Overview of the minimum direct gap, volume per atom and formation energy of crystals that contain silver

I computed the minimum direct gap, volume per atom and formation energy of 8 crystals that contain silver at the WC level with Quantum ESPRESSO, and the table below summarizes the values.

```
crystal           minimum direct gap (eV)  volume per atom (Å³)  formation energy (eV/atom)
NaAgBrF (R3m)                        1.17                  19.1                      -1.335
AgPO3 (R3m)                          1.36                  13.5                      -1.189
YAgTeS (Pmm2)                        0.52                  24.6                      -1.075
NaAgBrCl (R3m)                       2.17                  22.9                      -1.058
NaAgIBr (R3m)                        1.88                  27.3                      -0.918
LiZnAgS2 (I-4m2)                     0.74                  16.9                      -0.473
AgBr (rock salt)                     2.53                  22.9                      -0.370
AgNO3 (R3m)                          2.09                  12.1                      -0.245
```

For these crystals, knowing the volume per atom says little about the formation energy. The smallest volume per atom in this set is that of AgNO3 (12.1 Å³), and the largest is that of NaAgIBr (27.3 Å³).